Calculated band gap and density for crystals that contain sulfur

Take 12 crystals that contain sulfur. Their band gap and density were worked out with PBEsol in VASP, and that is what the table shows. Unlike the other columns, the mean atomic mass follows from the formula alone.

```
crystal    structure  band gap (eV)  mean atomic mass (u)  density (g/cm³)
NaBiS2        P4/mmm          0.000                 74.02              5.5
PbSnS2          Imma          0.000                 97.51              6.6
KNbS3           Amm2          0.000                 45.64              3.3
CuAgAs2S2     Pmn2_1          0.000                 64.23              5.2
In2CuS4       spinel          0.000                 60.20              4.9
CdGeS2        I4/mcm          0.000                 62.29              4.1
Sn4Te2SeS       C2/m          0.000                105.13              6.3
Pt6Te5S           Cm          0.000                153.38             11.8
Sn4Se3S        Pm-3m          0.000                 92.98              6.0
La2SeSO2      Cmc2_1          0.852                 70.14              6.0
BaMoS4        I4_1/a          0.964                 60.25              3.7
SnSeS             Cc          1.280                 76.58              4.4
```

The density and the mean atomic mass go the same way on the whole, in that the higher the one, the higher the other, as a rule rather than without fail. Compare CuAgAs2S2 with SnSeS. The density is higher for CuAgAs2S2 (5.2 g/cm³ against 4.4 g/cm³), but the mean atomic mass of CuAgAs2S2 is lower (64.23 u against 76.58 u). The volume per atom explains it: 29.01 Å³ for SnSeS against 20.69 Å³ for CuAgAs2S2. That outweighs the heavier atoms of SnSeS, so SnSeS ends up less dense. If you run down the column, Pt6Te5S has the highest density at 11.8 g/cm³, and KNbS3 has the lowest at 3.3 g/cm³.